Change in volume per atom and maximum atomic spin moment of point defects in crystals that contain magnesium

I ran r2SCAN calculations in the unnamed plane-wave code for 12 point defects in crystals that contain magnesium, and the table gives the resulting change in volume per atom and maximum atomic spin moment.

```
crystal      crystal structure                      defect  change in volume (%)  max. spin moment of an atom (μB)
MgTi2O5                   Cmcm  In-doped, cell of 48 atoms                  1.66                             0.077
La4MgS6O                P6_3mc  Bi-doped, cell of 48 atoms                  1.36                             0.171
MgTe                 NiAs type  Bi-doped, cell of 48 atoms                  0.37                             0.208
MgGeP2                   I-42d  Sn-doped, cell of 32 atoms                  2.38                             0.230
Mg2SiO4                  P-3m1                    12.5% In                  1.94                             0.277
Mg2Cd2Te3Se                 C2  Bi-doped, cell of 32 atoms                  1.52                             0.301
Mg2InAgS4                I-42m                       5% Bi                  2.13                             0.308
MgS                  rock salt                     3.7% As                  0.81                             0.323
MgZnGe2O6                   R3  Ag-doped, cell of 40 atoms                  1.89                             0.433
MgSiO3                     R-3  Au-doped, cell of 70 atoms                  1.74                             0.455
MgO                   wurtzite                     6.25% N                  0.50                             0.616
Mg2VO4                  spinel  Cr-doped, cell of 28 atoms                 -0.26                             1.657
```

The smallest change in volume per atom belonged to Cr-doped Mg2VO4 (-0.26 %) and the largest change in volume per atom to Sn-doped MgGeP2 (2.38 %). Plotting the change in volume per atom against the maximum atomic spin moment for these crystals gave no clear pattern.